## Films that contain nickel: density of states near the Fermi level and net spin moment per atom

For 8 films that contain nickel, the density of states near the Fermi level and net spin moment per atom given here were calculated with vdW-DF2, using SIESTA 5.4.2. All structures used here had first been relaxed with PBEsol.

```
crystal,crystal structure,film,DOS within 0.2 eV of the Fermi level (states/eV per atom),net moment per atom (μB)
MnNi(110),CsCl type,6.1 Å,0.70,2.17
Fe2CoNi(110),Pmmm,4.0 Å,1.01,1.95
MnFe2NiPt2(110),P4/mmm,3.8 Å,0.83,1.93
Fe3Ni2(0001),R-3m,12.1 Å,1.18,1.91
Co4Ni(100),C2/m,10.6 Å,1.11,1.46
Co2Ni3(0001),–,"10 Å, Co at the surface",1.36,1.07
CoNiPd(11-20),P3m1,7.8 Å,1.15,0.94
Ni3Au2(0001),–,"10 Å, Au at the surface",1.24,0.34
```

The net spin moment per atom is largest for MnNi(110) and smallest for Ni3Au2(0001), with values of 2.17 μB and 0.34 μB. Crystals with a higher density of states near the Fermi level mostly have a smaller net spin moment per atom. Fe2CoNi(110) goes against this trend. Its density of states near the Fermi level is higher than that of MnFe2NiPt2(110), 1.01 states/eV per atom against 0.83 states/eV per atom. Yet its net spin moment per atom is larger, 1.95 μB against 1.93 μB.